**Crystals of space group Pmmm: density and mean nearest-neighbour distance**

This table contains 16 crystals of space group Pmmm together with their density and mean nearest-neighbour distance, each calculated with MACE-MPA-0 as implemented in MACE. Whether each of these crystals can be made is not determined by these calculations, and some are known only on paper.

```
crystal      density (g/cm³)  mean nearest-neighbour distance (Å)
ZrTi3N4                5.846                                2.134
BaZrHfPbO6             7.917                                2.269
SrCaTiMnO6             4.671                                2.084
Mn2GaPt               10.872                                2.692
Zn2NiPt               11.851                                2.602
MnFePd2                9.243                                2.694
ZrTa7Si8              10.409                                2.590
W3MoO12                6.066                                1.928
Fe3Ni5PdPt3           12.298                                2.565
Ta3Al5                 8.659                                2.745
MnFePd5Pt             11.541                                2.750
NaZnHBr2               4.069                                2.443
Al7Cu4Ir               5.428                                2.533
TiIrO4                 7.669                                1.985
MgZnCd2O4              6.531                                2.282
ZrHfTi6O16             4.998                                1.976
```

With some exceptions, the crystals with a higher density are also those with a larger mean nearest-neighbour distance. An exception is W3MoO12: its density is higher than that of NaZnHBr2 (6.066 g/cm³ against 4.069 g/cm³), yet its mean nearest-neighbour distance is smaller (1.928 Å against 2.443 Å). Grouping the table by whether the crystals contain platinum gives a mean density of 11.640 g/cm³ for those 4 crystals and 6.792 g/cm³ for the others. The density ranges from 4.069 g/cm³ for NaZnHBr2 to 12.298 g/cm³ for Fe3Ni5PdPt3.